## Crystals that contain tin and their mean nearest-neighbour distances

The following table gives the mean nearest-neighbour distances of 8 crystals that contain tin, as calculated with PBEsol in the unnamed plane-wave code. Unlike the other columns, the mean atomic mass was derived from the formula of each crystal rather than calculated.

| crystal | structure | mean atomic mass (u) | mean nearest-neighbour distance (Å) |
|---|---|---|---|
| La3Au4Sn4 | Immm | 153 | 2.8955 |
| Cu2Ag10Sn3Sb | Pm | 105 | 2.8446 |
| Ge2SnSe3 | Cm | 83 | 2.6783 |
| Ge2Sn3 | R-3m | 100 | 2.6608 |
| PdSnBr6 | R-3 | 88 | 2.5647 |
| CaSnO3 | cubic perovskite | 41 | 2.1761 |
| Ti3SnO8 | C222 | 33 | 1.9359 |
| TiSnO4 | P6_3 | 38 | 1.8202 |

Crystals with a larger mean nearest-neighbour distance generally also had a higher mean atomic mass. A comparison of Ge2SnSe3 and Ge2Sn3 gave a contrary result: Ge2SnSe3 had a larger mean nearest-neighbour distance (2.6783 Å, against 2.6608 Å for Ge2Sn3), but its mean atomic mass was lower (83 u, against 100 u). Among these crystals, TiSnO4 had the smallest mean nearest-neighbour distance (1.8202 Å) and La3Au4Sn4 the largest (2.8955 Å).